The following table gives minimum direct gaps for 13 crystals that contain lithium, as calculated by FLEUR MaX-R8.1 at the PBEsol level. Crystal structures were relaxed with PBE before these calculations. Mean atomic masses are obtained from the formulas and are independent of the calculations.

| crystal | structure | minimum direct gap (eV) | mean atomic mass (u) |
|---|---|---|---|
| LiBiSe2 | R-3m | 0.9 | 93 |
| Li2Co3SbO8 | R-3m | 0.7 | 31 |
| Ca2Li2Mg2O5 | P-3m1 | 4.2 | 20 |
| LiBeP | P4/nmm | 1.5 | 16 |
| NaLiTe | P4/nmm | 2.2 | 53 |
| LiBiO3 | R-3 | 1.3 | 53 |
| Na3Li3Sb2 | P3m1 | 0.9 | 42 |
| LiI | rock salt | 4.1 | 67 |
| LiNiClO6 | P312 | 1.2 | 22 |
| LiTaO3 | R-3 | 4.4 | 47 |
| LiRhO2 | Fd-3m | 1.3 | 35 |
| LiLaTi2O6 | P4/mmm | 2.2 | 34 |
| Na3Li3As2 | P3m1 | 0.6 | 30 |

The largest value of minimum direct gap belongs to LiTaO3 (4.4 eV), the smallest to Na3Li3As2 (0.6 eV). In this table, minimum direct gap does not follow mean atomic mass in any clear way.